# Computed mean nearest-neighbour distances in crystals that contain titanium

For this exercise I calculated the mean nearest-neighbour distances of 13 crystals that contain titanium with r2SCAN, running GPAW, and collected the results in the table below. The mean atomic mass in the table is not a result of the calculations. It follows from the formula alone.

```
crystal       structure  mean atomic mass (u)  mean nearest-neighbour distance (Å)
TiGe2O6            C222                 32.12                               1.7499
ZrTi3Si8           Amm2                 38.29                               2.5053
K2TiWO6          P4/mmm                 40.59                               2.0764
TiNbCN           P4/mmm                 41.70                               2.1807
Zr2HfTiO8           I-4                 44.73                               1.9760
ZrHfTiO6           Imm2                 45.95                               2.1230
NaLiTiCu2Se4      P-42m                 57.86                               2.4798
HfTi2NbSi4         Pmmm                 59.93                               2.6032
HfTiSi3Ge            C2                 63.87                               2.6074
ZrTiPb2O6           R3m                 64.95                               2.0474
TiRh             P4/mmm                 75.39                               2.6945
TiTaMo4            P2/m                102.10                               2.7073
TiW           CsCl type                115.85                               2.7449
```

No crystal in the table has a mean nearest-neighbour distance above that of TiW (2.7449 Å) or below that of TiGe2O6 (1.7499 Å). Crystals with a larger mean nearest-neighbour distance mostly have a higher mean atomic mass as well. Compare ZrTi3Si8 with ZrTiPb2O6: with mean nearest-neighbour distance values of 2.5053 Å and 2.0474 Å, the mean nearest-neighbour distance of ZrTi3Si8 is larger. Its mean atomic mass, however, is lower, at 38.29 u against 64.95 u.

Calculations of this kind do not tell us whether all of these crystals can be made, and some of them exist only on paper.